# Formation energy and net spin moment per atom of crystals that contain silver: calculated values

For 8 crystals that contain silver I computed the formation energy and net spin moment per atom with PBE in VASP. The table gives the results.

| crystal | formation energy (eV/atom) | net moment per atom (μB) |
|---|---|---|
| Fe5Ag5C2 (F-43m) | 0.50 | 0.6 |
| Co2Ag (CdI2 type) | 0.28 | 1.1 |
| Co10Ag3Pd (Pm) | 0.23 | 1.2 |
| CaCo2Ag3 (P6/mmm) | 0.18 | 0.5 |
| Cd9Co2Ag2 (Fmm2) | 0.13 | 0.2 |
| In4Co3Ni3AgPd (Pm) | 0.10 | 0.4 |
| CaAl6Fe2Ag3 (P6/mmm) | -0.03 | 0.3 |
| Ba3MnAg10 (Immm) | -0.12 | 0.0 |

- Broadly, the net spin moment per atom rises with the formation energy across the table, though not in every case.
- This does not hold for Fe5Ag5C2 and Co10Ag3Pd. With 0.50 eV/atom against 0.23 eV/atom, Fe5Ag5C2 has the higher formation energy, yet its net spin moment per atom is smaller: 0.6 μB against 1.2 μB.
- At the top of the range in formation energy is Fe5Ag5C2 with 0.50 eV/atom, at the bottom Ba3MnAg10 with -0.12 eV/atom.